## Computed electron affinity, ionisation energy and minimum direct gap for single layers that contain selenium

Listed below are 11 single layers that contain selenium together with their electron affinity, ionisation energy and minimum direct gap. These values were obtained from HSE06@PBE calculations in GPAW 26.7.0. All crystal structures had been relaxed with PBEsol before the present calculations were made.

```
crystal        electron affinity (eV)  ionisation energy (eV)  minimum direct gap (eV)
Na2SnH6Se6                       3.19                   6.060                      2.9
Bi2Sb2Te2SeS3                    4.54                   6.136                      1.3
In4Se5S                          5.61                   6.648                      1.1
BiSb3Te2Se4                      4.43                   5.757                      1.6
ZrPtSe4                          4.62                   5.303                      1.3
Hf4SeS7                          4.79                   6.688                      1.9
MgIn2Se4                         4.19                   5.842                      1.7
Bi3SbSe6                         4.80                   6.027                      1.5
In2SbAsTe3Se3                    4.78                   5.646                      1.3
HgBiSeS2                         4.05                   5.411                      1.6
TaHgSeS2                         4.19                   6.612                      2.6
```

As a rule, though not without exceptions, the crystals with the larger electron affinity are those with the smaller minimum direct gap. This does not hold for Hf4SeS7 and Bi2Sb2Te2SeS3. The electron affinity is 4.79 eV for Hf4SeS7 and 4.54 eV for Bi2Sb2Te2SeS3, whereas the minimum direct gap is 1.9 eV for Hf4SeS7 and 1.3 eV for Bi2Sb2Te2SeS3, so that the minimum direct gap of Hf4SeS7 is larger. The minimum direct gap ranges from 1.1 eV for In4Se5S to 2.9 eV for Na2SnH6Se6.